**Worked example: density of states near the Fermi level, substitution energy, distance to the site's neighbours and change in volume per atom of point defects in crystals that contain nitrogen**

The table holds calculated density of states near the Fermi level, substitution energy, distance to the site's neighbours and change in volume per atom for 6 point defects in crystals that contain nitrogen. The method was PBE, and the program was Quantum ESPRESSO 7.5.

| crystal | crystal structure | defect | DOS within 0.4 eV of the Fermi level (states/eV per atom) | substitution energy (eV) | mean distance to neighbours (Å) | change in volume (%) |
|---|---|---|---|---|---|---|
| MgHf2IN3 | P4/mmm | Bi-doped, cell of 28 atoms | 0.25 | 6.380 | 2.390 | 2.1 |
| TiNbCN | R3m | Mo-doped, cell of 28 atoms | 0.36 | 2.374 | 2.195 | 0.4 |
| Ti2NbCN2 | P3m1 | B-doped, cell of 24 atoms | 0.41 | 0.621 | 2.195 | 0.8 |
| Nb4VC2N3 | P-6m2 | Mn-doped, cell of 40 atoms | 0.43 | 0.511 | 2.123 | -0.6 |
| NbMoCN | P3m1 | Hf-doped, cell of 36 atoms | 0.37 | -0.014 | 2.274 | 0.7 |
| Ta6CN2 | P-31m | O-doped, cell of 27 atoms | 0.35 | -0.428 | 2.207 | 0.2 |

Sort the crystals by change in volume per atom. The distance to the site's neighbours then mostly grows as well. So a larger change in volume per atom tends to mean a larger distance to the site's neighbours. B-doped Ti2NbCN2 has a larger change in volume per atom than O-doped Ta6CN2 (0.8 % against 0.2 %). Yet its distance to the site's neighbours is smaller: 2.195 Å against 2.207 Å.

The defect energies are for neutral defects. Atoms that are added or removed are exchanged with the pure elements.